### Properties of crystals that contain vanadium: density and volume per atom

Calculations with SevenNet-0, performed in SevenNet, provide the density and volume per atom of the 9 crystals that contain vanadium shown below. The mean atomic mass is not a calculated result but follows directly from the chemical formula.

```
crystal         structure  density (g/cm³)  volume per atom (Å³)  mean atomic mass (u)
TaVN2               P-6m2           10.508                  10.3                  65.0
TaNbVN3              P3m1            9.647                  10.5                  61.1
ZrHfTa2Nb2V2C8        R3m            9.480                  11.1                  63.5
TaNbVN3               P-6            9.258                  11.0                  61.1
VAlFeCo             F-43m            6.799                  11.8                  48.2
NbV2N3                P-6            6.288                  10.4                  39.5
Ti3VSi2Ge2             Pm            5.463                  15.0                  49.5
Y2VCrO6            P4/mmm            5.353                  11.7                  37.7
TiV4Si3            I4/mcm            5.193                  13.4                  42.0
```

As a rule, though with some exceptions, the volume per atom is smaller for crystals whose density is higher. The tendency does not hold for ZrHfTa2Nb2V2C8 and NbV2N3: ZrHfTa2Nb2V2C8 has the higher density of the two, 9.480 g/cm³ against 6.288 g/cm³, but its volume per atom, 11.1 Å³, is larger than that of NbV2N3, 10.4 Å³. Because density is mean atomic mass divided by volume per atom, a larger volume can be outweighed by heavier atoms. This is the case for ZrHfTa2Nb2V2C8, whose atoms average 63.5 u against 39.5 u for NbV2N3, making it the denser crystal.